The following table gives Poisson's ratio, bulk modulus, phonon-limited resistivity at 300 K and lattice parameter c for 7 crystals of space group Immm, as calculated by the unnamed code at the PBEsol level.

```
crystal   Poisson's ratio  bulk modulus (GPa)  resistivity from phonons at 300 K (μΩ cm)  c (Å)
Zr3CN2             0.2283              258.04                                       12.5  9.757
Hf3CN2             0.2197              271.65                                       11.1  9.640
HfTi2C3            0.2128              256.72                                       15.8  9.338
Ti3CN2             0.2112              290.07                                       13.6  8.996
Hf2AlSi2           0.2530              146.86                                       22.0  7.704
Nb2PtSi2           0.2772              221.01                                       25.2  7.698
Nb2CuSi2           0.2665              198.65                                       23.8  7.579
```

- Of all entries, Nb2PtSi2 has the highest phonon-limited resistivity at 300 K, at 25.2 μΩ cm, and Hf3CN2 the lowest, at 11.1 μΩ cm.
- Crystals with a higher phonon-limited resistivity at 300 K tend to have a smaller lattice parameter c.
- The tendency does not hold for Zr3CN2 compared with Hf3CN2. Although Zr3CN2 has the higher phonon-limited resistivity at 300 K (12.5 μΩ cm, against 11.1 μΩ cm for Hf3CN2), its lattice parameter c of 9.757 Å is larger than the 9.640 Å of Hf3CN2.